The table below lists mean nearest-neighbour distance, surface energy and work function for 13 films with (110) faces that contain nitrogen, calculated with PBEsol in the unnamed code.

| crystal | crystal structure | film | mean nearest-neighbour distance (Å) | surface energy (J/m²) | work function (eV) |
|---|---|---|---|---|---|
| SrCu2N2(110) | P2/m | 5.0 Å | 1.98 | 0.216 | 2.6 |
| ScInN2(110) | P4/mmm | 6.8 Å | 2.23 | 1.064 | 3.9 |
| ZrTi2N2O(110) | I4mm | 10.9 Å | 2.09 | 1.196 | 2.5 |
| HfTi2CN2(110) | I4/mmm | 8.8 Å | 2.07 | 1.409 | 3.1 |
| Ta2Nb3CN4(110) | I4/mmm | 6.6 Å | 2.11 | 1.676 | 3.3 |
| InN(110) | rock salt | 11.5 Å | 2.27 | 1.691 | 4.5 |
| ZrHfN2(110) | P4/mmm | 9.1 Å | 2.20 | 1.701 | 2.2 |
| Nb5CN4(110) | I4/m | 4.9 Å | 2.09 | 1.993 | 3.5 |
| GeN2(110) | Pa-3 | 5.0 Å | 1.54 | 2.381 | 5.1 |
| ZrN(110) | rock salt | 19.3 Å | 2.23 | 2.893 | 2.9 |
| HfN(110) | rock salt | 12.7 Å | 2.19 | 2.973 | 3.7 |
| TiMoN(110) | I4_1md | 7.4 Å | 1.97 | 2.990 | 3.6 |
| TaNbN2(110) | Cmc2_1 | 4.1 Å | 2.07 | 3.022 | 3.1 |

Surface energy and work function do not appear to be connected in any clear way here. The surface energy hardly separates InN(110) (1.691 J/m²) from ZrHfN2(110) (1.701 J/m²), while the work function does: 4.5 eV compared with 2.2 eV.